**A table of transverse speed of sound, Poisson's ratio and mean nearest-neighbour distance for crystals that contain silicon**

For this table we took 9 crystals that contain silicon and ran PET-OMat-S calculations in UPET 0.3.1 to get their transverse speed of sound, Poisson's ratio and mean nearest-neighbour distance.

| crystal | transverse speed of sound (km/s) | Poisson's ratio | mean nearest-neighbour distance (Å) |
|---|---|---|---|
| Mn4GaCo2Si (P-4m2) | 3.64 | 0.264 | 2.449 |
| WMoSi2C4 (P3m1) | 3.23 | 0.350 | 1.932 |
| Si4GePbN8 (Pm) | 3.87 | 0.292 | 1.779 |
| Pd2SiGe (Pmc2_1) | 2.35 | 0.346 | 2.482 |
| CoPdSi2 (P4/mmm) | 1.80 | 0.431 | 2.480 |
| Cr3Si (Pm-3n) | 4.67 | 0.246 | 2.323 |
| NiPdSi (half-Heusler) | 2.16 | 0.396 | 2.423 |
| Ta2SiGe (Pmmm) | 2.50 | 0.306 | 2.627 |
| Si5Ge5C2 (P3m1) | 3.51 | 0.242 | 2.193 |

The highest transverse speed of sound in the table belonged to Cr3Si (4.67 km/s), and the lowest transverse speed of sound belonged to CoPdSi2 (1.80 km/s). There was a rough trend the other way round: a higher transverse speed of sound tended to come with a lower Poisson's ratio. Take Si4GePbN8 and Si5Ge5C2. Si4GePbN8 had a higher transverse speed of sound (3.87 km/s vs. 3.51 km/s) but a higher Poisson's ratio (0.292 vs. 0.242), which went against the trend. The 3 crystals that contain palladium had a mean transverse speed of sound of 2.10 km/s, compared with 3.57 km/s for the others.